So what we're looking at is formation energy, volume per atom and density for 13 crystals that contain silicon, all calculated with PBEsol in VASP.

```
crystal             formation energy (eV/atom)  volume per atom (Å³)  density (g/cm³)
Hf4SiN3 (P6_3/mmc)                     -1.6263                 12.90            12.62
HfTiNb2Si4 (Pm)                        -0.7603                 15.34             7.10
CoIr2RuSi8 (P4mm)                      -0.4955                 14.44             7.37
Co3NiSiGe (Pm)                         -0.3985                 10.77             8.64
VCo8Si2Ge (Pm)                         -0.3796                 10.57             8.52
CoSiGe (P4/nmm)                        -0.3743                 13.52             6.54
TaSiGe (I4mm)                          -0.3688                 15.15            10.29
Ni4SiSn (P-6m2)                        -0.3196                 12.10             8.73
Si2Ge2Sn (Cm)                           0.0673                 23.50             4.52
Si8Sn3C (C222)                          0.2178                 20.79             3.95
Si5Ge4PbC2 (Pm)                         0.2656                 18.05             5.08
ZrSiGe2 (R3m)                           0.2679                 24.26             4.53
Si3Pb (P-4m2)                           0.2976                 24.14             5.01
```

A crystal with a larger volume per atom here usually has a lower density, though it isn't a strict rule. Against the trend, Hf4SiN3 has a larger volume per atom than VCo8Si2Ge, 12.90 Å³ against 10.57 Å³, and a density that is higher, 12.62 g/cm³ against 8.52 g/cm³. Why is Hf4SiN3 denser than VCo8Si2Ge when its atoms take up more room? Because its mean atomic mass is 98 u, against 54 u for VCo8Si2Ge. Density is mass over volume, so the heavier atoms more than make up for the extra space. Averaged over the 4 crystals that contain cobalt, the volume per atom is 12.32 Å³, while the others come to 18.47 Å³. For volume per atom, the two ends are ZrSiGe2 at 24.26 Å³ and VCo8Si2Ge at 10.57 Å³.